## The volume per atom and density of crystals that contain nitrogen

We calculated the volume per atom and density for 19 crystals that contain nitrogen with LDA in VASP 6.6.1, and the results are listed below. The mean atomic mass in the table is not a result of the calculations. It follows directly from the chemical formula.

```
crystal      structure  mean atomic mass (u)  volume per atom (Å³)  density (g/cm³)
ScAl3N4           Imm2                    23                 10.40             3.63
YN           rock salt                    51                 14.00             6.10
BN              P6_3mc                    12                  5.75             3.58
BN                 P-1                    12                  8.66             2.38
ZnPb2N2          P-3m1                   102                 19.57             8.62
BN            P4_2/mnm                    12                  6.02             3.42
BN                Imm2                    12                  5.77             3.57
TiN          rock salt                    31                  9.11             5.64
Li2HfN2          P-3m1                    44                  9.42             7.77
Zn3N2             Ia-3                    45                 11.04             6.74
SiN2             I-42d                    19                 16.16             1.92
ScAl15N16         P3m1                    21                 10.45             3.35
ScAl7N8           P3m1                    22                 10.65             3.37
LaN        zinc blende                    76                 20.85             6.09
AlN             P6_3mc                    20                 10.25             3.32
ZnSnN2           P-4m2                    53                 13.02             6.76
Ta2N             P-31m                   125                 12.90            16.13
Cu3N         ReO3 type                    51                 12.95             6.56
Ta2N         CdI2 type                   125                 13.02            15.98
```

The density runs from 1.92 g/cm³ for SiN2 up to 16.13 g/cm³ for Ta2N (P-31m). There is a tendency here: a higher mean atomic mass usually goes along with a higher density.

LaN and Li2HfN2 go against this. With 76 u, LaN has the higher mean atomic mass (for Li2HfN2 it is 44 u), but the density of LaN, 6.09 g/cm³, is lower than that of Li2HfN2, 7.77 g/cm³. LaN has the heavier atoms but also the larger volume per atom, 20.85 Å³ compared with 9.42 Å³ for Li2HfN2. The extra room explains why LaN ends up the less dense of the two. We can split the table into two groups: 4 crystals that contain boron, with a mean density of 3.24 g/cm³, and the rest, with a mean of 6.80 g/cm³.